For each of 17 point defects in crystals that contain tantalum the table gives density of states near the Fermi level, distance to the site's neighbours and change in volume per atom from r2SCAN calculations run in VASP 6.6.1.

```
crystal     crystal structure                      defect  DOS within 0.4 eV of the Fermi level (states/eV per atom)  mean distance to neighbours (Å)  change in volume (%)
Ta4AlC3              P6_3/mmc                      25% Hg                                                      0.280                            3.083                  1.02
TaAl3                  I4/mmm                    11.1% Zr                                                      0.185                            2.844                  1.13
TiTaSi2                 P-6m2  Hf-doped, cell of 36 atoms                                                      0.458                            2.844                  0.64
TaSiAs                 P4/nmm                    12.5% Zr                                                      0.234                            2.738                  1.39
TiTa3Si8                 C222                    6.25% As                                                      0.273                            2.730                  1.34
ZrTi2TaSi8               Pmm2                    3.12% Sb                                                      0.353                            2.717                  1.66
TiTaSi4                  Amm2                    12.5% Ge                                                      0.406                            2.614                  1.62
HfTaC2                 P4/mmm   P-doped, cell of 32 atoms                                                      0.228                            2.446                  2.94
Ta2W3CN4                P-6m2                       25% O                                                      0.307                            2.419                 12.90
Ta2Nb3CN4                P3m1  Si-doped, cell of 40 atoms                                                      0.303                            2.376                  2.46
TaNbC2                  P-6m2                      25% Hf                                                      0.634                            2.329                  1.47
HfTa2C3                I4/mmm                    11.1% Zr                                                      0.284                            2.287                  0.16
TaMoCN                  P-6m2                       25% B                                                      0.508                            2.283                  1.19
Ta3W3N4                  P4mm                       25% O                                                      0.317                            2.241                  0.57
Ta2NbC3                 P-6m2   O-doped, cell of 36 atoms                                                      0.427                            2.204                 −0.23
TiTa3Al2C2               P3m1   B-doped, cell of 32 atoms                                                      0.307                            2.196                  0.59
Ta2NbN3                    P3  Mo-doped, cell of 36 atoms                                                      0.151                            2.024                 −0.28
```

A plot of distance to the site's neighbours against density of states near the Fermi level for these crystals would show scatter rather than a trend. TaNbC2 with 25% Hf has the highest density of states near the Fermi level in the table (0.634 states/eV per atom), and Mo-doped Ta2NbN3 has the lowest density of states near the Fermi level (0.151 states/eV per atom).